## Mean nearest-neighbour distance and density of crystals of three elements

The following 12 crystals of three elements are listed with their mean nearest-neighbour distance and density, as calculated in VASP with PBE. Mean atomic masses are taken from the formulas, not from the calculations.

| crystal | structure | mean nearest-neighbour distance (Å) | density (g/cm³) | mean atomic mass (u) |
|---|---|---|---|---|
| LiGeB4 | Pmmm | 1.9919 | 3.6 | 20 |
| Ti2CN | Pmmm | 2.1241 | 5.1 | 30 |
| Li4ReO4 | I4/m | 1.9150 | 5.1 | 31 |
| TiNbS4 | P-4m2 | 2.4459 | 4.0 | 45 |
| Ti2Ni3S2 | R-3m | 2.3103 | 5.8 | 48 |
| Al5CuMo2 | P4/mmm | 2.6723 | 5.5 | 49 |
| Al5Cu3Ag2 | C2/m | 2.5187 | 5.8 | 54 |
| HfSiC2 | P-4m2 | 2.0048 | 7.2 | 58 |
| BaCuO2 | Cmcm | 2.0873 | 5.6 | 58 |
| MnFe2Pt | Pmm2 | 2.5637 | 11.2 | 90 |
| La4SbAs3 | Pm-3m | 3.1445 | 6.0 | 113 |
| TlAg3Se2 | C2/m | 2.7684 | 7.7 | 114 |

As a tendency, mean nearest-neighbour distance is larger in crystals whose mean atomic mass is higher. One exception: HfSiC2, with mean atomic mass 58 u, has a mean nearest-neighbour distance of 2.0048 Å, while TiNbS4, with mean atomic mass 45 u, has 2.4459 Å. So HfSiC2 has the higher mean atomic mass but its mean nearest-neighbour distance is smaller. The largest mean nearest-neighbour distance belongs to La4SbAs3, at 3.1445 Å. The smallest belongs to Li4ReO4, at 1.9150 Å.